Ionisation energy and band gap for a set of films with (001) faces

Below are the ionisation energy and band gap of 11 films with (001) faces. They come from SCAN calculations in VASP. Before these calculations, all structures had been relaxed with r2SCAN.

| crystal | crystal structure | film | ionisation energy (eV) | band gap (eV) |
|---|---|---|---|---|
| CaBr2(001) | rutile | 8.8 Å | 6.9 | 4.9 |
| Ta2O5(001) | C2/c | 8.0 Å | 8.7 | 3.4 |
| GeO2(001) | P4_12_12 | 10.8 Å | 8.3 | 2.7 |
| MgSe(001) | rock salt | 13.6 Å | 5.6 | 2.4 |
| Li2SO4(001) | P2_1/c | 7.9 Å | 7.3 | 6.5 |
| BaTeO3(001) | P2_1/m | 6.8 Å | 5.3 | 4.1 |
| AgReO4(001) | I4_1/a | 11.3 Å | 7.4 | 2.2 |
| Al2Ge2O7(001) | C2/c | 13.7 Å | 8.2 | 4.0 |
| YNbO4(001) | P2/c | 10.5 Å | 7.5 | 3.9 |
| RbF(001) | rock salt | 11.5 Å | 6.0 | 5.7 |
| BaO(001) | rock salt | 11.0 Å | 3.2 | 2.5 |

No clear trend connects the band gap with the ionisation energy in this set. The highest ionisation energy in the table belongs to Ta2O5(001) (8.7 eV). The lowest ionisation energy belongs to BaO(001) (3.2 eV).